# Table of Debye temperature, mean nearest-neighbour distance and Poisson's ratio, crystals of three elements

For 7 crystals of three elements, the Debye temperature, mean nearest-neighbour distance and Poisson's ratio were calculated with PBE+D3(BJ) in the unnamed plane-wave code. The values are given below.

| crystal | elastic Debye temperature (K) | mean nearest-neighbour distance (Å) | Poisson's ratio |
|---|---|---|---|
| As4Te3S3 (R3m) | 247.2 | 2.69 | 0.262 |
| Au2BrF (I4_1md) | 91.3 | 2.19 | 0.397 |
| Cd2AsCl (R3m) | 130.3 | 2.62 | 0.397 |
| SiPbO3 (Cmcm) | 445.7 | 1.96 | 0.254 |
| Cd2PCl (R3m) | 149.4 | 2.54 | 0.391 |
| Au2IF (Amm2) | 103.3 | 2.49 | 0.411 |
| ZnSnF6 (Pm) | 261.5 | 1.95 | 0.365 |

Au2IF has the highest Poisson's ratio (0.411) and SiPbO3 the lowest Poisson's ratio (0.254). A higher Debye temperature tends to go with a lower Poisson's ratio, though not in every case. Au2IF and Au2BrF run against this. Au2IF has the higher Debye temperature (103.3 K against 91.3 K), but its Poisson's ratio, 0.411, is higher than the 0.397 of Au2BrF. Mean Poisson's ratio: 0.391 for the 3 crystals that contain fluorine, 0.326 for all others.